**Table of elastic constant C44 and shear modulus, crystals that contain indium**

The table lists elastic constant C44 and shear modulus for 12 crystals that contain indium, calculated with PET-MAD-S 1.6 in UPET 0.3.1.

```
crystal     structure  C44 (GPa)  shear modulus (GPa)
In4CuAg          I422        8.0                   14
Al2Ga2InP5        R3m       38.3                   44
In5BN6           P31m       67.7                   71
GaInSe2           R3m       11.2                   16
In7Sb6As          R3m       18.9                   21
LiInSe2          P3m1        9.3                   13
InCuSn2P4         I-4       45.7                   33
GaIn6Te6Se        R3m       19.0                   17
AlInO3       P6_3/mmc      125.2                   99
In7CCl12          R-3        7.9                    9
Al2GaInSe6         R3       22.3                   29
Ga3In2As4N        R3m       31.4                   37
```

- Of all entries, AlInO3 shows the highest elastic constant C44 (125.2 GPa) and In7CCl12 the lowest (7.9 GPa).
- As a rule, the elastic constant C44 is higher in crystals whose shear modulus is higher.
- Compare In4CuAg and LiInSe2: shear modulus is 14 GPa and 13 GPa, elastic constant C44 is 8.0 GPa and 9.3 GPa. So In4CuAg has the higher shear modulus but the lower elastic constant C44.
- The 3 crystals that contain aluminium have a mean elastic constant C44 of 61.9 GPa. The others average 24.3 GPa.